**The change in volume per atom and distance to the site's neighbours of point defects in crystals that contain aluminium from calculations**

The table lists the change in volume per atom and distance to the site's neighbours of 18 point defects in crystals that contain aluminium. We calculate all values with SevenNet-l3i5 in SevenNet 0.13.0.

| crystal | crystal structure | defect | change in volume (%) | mean distance to neighbours (Å) |
|---|---|---|---|---|
| Cr2AlB2 | Cmmm | Cd-doped, cell of 25 atoms | 3.5 | 2.37 |
| AlGa2In3N6 | Cm | S-doped, cell of 36 atoms | 3.0 | 2.34 |
| AlGa2InSb4 | Pm | 25% Te | 2.5 | 2.86 |
| Al8SbAs7 | C2 | 7.14% Sn | 2.1 | 2.67 |
| Cs2Al2As2O7 | Imm2 | F-doped, cell of 26 atoms | 1.6 | 1.85 |
| Al2In2AsP3 | R3m | Cd-doped, cell of 32 atoms | 1.3 | 2.61 |
| Ti4AlN3 | P6_3/mmc | 4.17% S | 1.2 | 2.27 |
| Al2Co | CdI2 type | 25% Ga | 1.1 | 2.48 |
| MgAl2O4 | R3m | N-doped, cell of 28 atoms | 0.9 | 2.02 |
| Sc4AlN5 | R-3m | 8.33% Zr | 0.8 | 2.24 |
| Al3InN4 | P-43m | Cd-doped, cell of 32 atoms | 0.8 | 2.20 |
| Al2CdS4 | I-4 | In-doped, cell of 35 atoms | 0.3 | 2.55 |
| RbKAl2Ge2O8 | P3 | 4.17% H | 0.1 | 1.72 |
| AlAs | wurtzite | Zn-doped, cell of 36 atoms | 0.1 | 2.50 |
| La3Al11 | Immm | 4.55% Zn | -0.3 | 2.94 |
| Al3GaAs3P | R3m | Si-doped, cell of 32 atoms | -0.4 | 2.36 |
| VAl3 | I4/mmm | Si-doped, cell of 36 atoms | -0.7 | 2.73 |
| LaAl2Ru2B | P4/mmm | Co-doped, cell of 24 atoms | -1.2 | 2.04 |

The change in volume per atom ranges from -1.2 % for Co-doped LaAl2Ru2B up to 3.5 % for Cd-doped Cr2AlB2. In this table, the change in volume per atom and the distance to the site's neighbours show no clear relation. Taking the 4 crystals that contain indium as one group, we obtain a mean change in volume per atom of 1.9 %. The other crystals give 0.7 %.